### Crystals that contain palladium: mean nearest-neighbour distance, density and formation energy

For 10 crystals that contain palladium, mean nearest-neighbour distance, density and formation energy were calculated with PBE in VASP 6.6.1 and are tabulated below. The column of mean atomic mass follows directly from each formula.

| crystal | structure | mean nearest-neighbour distance (Å) | density (g/cm³) | formation energy (eV/atom) | mean atomic mass (u) |
|---|---|---|---|---|---|
| ZnBe2Al2Pd | Pm | 2.344 | 4.642 | -0.01 | 41 |
| Ni3PdSi8 | Cmmm | 2.372 | 4.946 | -0.30 | 42 |
| RbK3Pd6Te8 | C2 | 2.910 | 5.399 | -0.63 | 103 |
| Ti2ZnPd | P4/mmm | 2.735 | 7.042 | -0.33 | 67 |
| CoPd3Si3Ge | Pm | 2.400 | 7.640 | -0.49 | 67 |
| PdSbTe | P2_13 | 2.741 | 8.082 | -0.37 | 119 |
| Ni3PdGe4 | Pm | 2.396 | 8.216 | -0.33 | 72 |
| PdPtTe2Se2 | Pm | 2.616 | 8.593 | -0.34 | 119 |
| PdIrSi2 | Pmm2 | 2.463 | 10.456 | -0.51 | 89 |
| PdPtSnBi | P3m1 | 2.788 | 11.797 | -0.40 | 157 |

- Extremes of formation energy: ZnBe2Al2Pd at -0.01 eV/atom and RbK3Pd6Te8 at -0.63 eV/atom.
- Where the formation energy is higher, the mean nearest-neighbour distance is usually smaller.
- Compared with CoPd3Si3Ge, Ti2ZnPd has a higher formation energy, -0.33 eV/atom against -0.49 eV/atom, but a larger mean nearest-neighbour distance, 2.735 Å against 2.400 Å.